Band gap, mean nearest-neighbour distance and effective hole mass across crystals of space group I4/mmm

The table covers 16 crystals of space group I4/mmm. Each row gives the band gap, mean nearest-neighbour distance and effective hole mass as calculated with r2SCAN in GPAW 26.7.0.

```
crystal,band gap (eV),mean nearest-neighbour distance (Å),hole mass (mₑ)
Ca2ZnAs2,0.54,2.546,0.38
Y2TeO2,1.43,2.477,0.44
Li2PdH4,1.68,1.798,1.38
Ba2ZnN2,0.68,2.152,0.70
ScAlTl2F8,4.78,2.045,1.49
ScAg3Cl4F2,3.02,2.325,2.16
Li2CN2,4.05,1.564,1.14
Li2GeN2,1.43,1.855,1.12
SrO2,3.53,1.860,2.39
Lu2MgO4,3.92,2.001,1.34
Bi2Cl5F,1.59,2.539,0.13
Sr2ZrO4,3.82,2.170,1.54
Pb4TeSe2S,0.42,3.032,0.12
BaCu2Se2,0.64,2.685,0.37
Ca2ZnP2,0.63,2.467,0.43
BaBe2As2,0.35,2.554,0.17
```

SrO2 has the largest effective hole mass in the table at 2.39 mₑ, and Pb4TeSe2S the smallest effective hole mass at 0.12 mₑ. There is a tendency for the effective hole mass to be larger where the band gap is larger. Compare Li2CN2 with ScAg3Cl4F2: at 4.05 eV against 3.02 eV, the band gap of Li2CN2 is larger, while its effective hole mass of 1.14 mₑ is smaller than the 2.16 mₑ of ScAg3Cl4F2. Split the table into the 3 crystals that contain barium and the others: the mean effective hole mass is 0.41 mₑ for the first group and 1.08 mₑ for the second.